**Point defects in crystals that contain tungsten: maximum shift of a host atom and outward shift of the neighbours**

This entry holds the maximum shift of a host atom and outward shift of the neighbours of 9 point defects in crystals that contain tungsten, as calculated with PET-OMAD-S+D3(BJ) in UPET 0.3.1.

| crystal | crystal structure | defect | max. shift of a host atom (Å) | mean outward shift of neighbours (Å) |
|---|---|---|---|---|
| W3MoSe6S2 | P3m1 | Mo-on-W antisite (site 3 of 3), cell of 36 atoms | 0.01 | -0.002 |
| W2SeS3 | P3m1 | Se-on-S antisite (site 2 of 3), cell of 24 atoms | 0.02 | 0.022 |
| W3MoTe2Se6 | Pm | Te-on-Se antisite (site 4 of 6), cell of 24 atoms | 0.03 | 0.028 |
| WMoS4 | P-6m2 | S vacancy (next to 3 W), cell of 23 atoms | 0.04 | -0.023 |
| WS2 | P6_3/mmc | S vacancy, cell of 23 atoms | 0.04 | -0.025 |
| WMo3Se4S4 | P3m1 | Se vacancy (site 1 of 4), cell of 35 atoms | 0.04 | -0.018 |
| W3MoS8 | Imm2 | S-on-W antisite (site 2 of 2), cell of 24 atoms | 0.05 | 0.022 |
| WMo3S8 | P-6m2 | W vacancy, cell of 47 atoms | 0.07 | -0.044 |
| W2Mo2TeSe7 | P3m1 | W vacancy (site 2 of 2), cell of 35 atoms | 0.09 | -0.084 |

The outward shift of the neighbours is largest for the Te-on-Se antisite in W3MoTe2Se6, with 0.028 Å, and smallest for the W vacancy in W2Mo2TeSe7, with -0.084 Å. In most pairs of crystals, the one with the larger outward shift of the neighbours has the smaller maximum shift of a host atom. The tendency does not hold for the Te-on-Se antisite in W3MoTe2Se6 and the Mo-on-W antisite in W3MoSe6S2. Although the Te-on-Se antisite in W3MoTe2Se6 has the larger outward shift of the neighbours, 0.028 Å compared with -0.002 Å, its maximum shift of a host atom of 0.03 Å is larger than the 0.01 Å of the Mo-on-W antisite in W3MoSe6S2.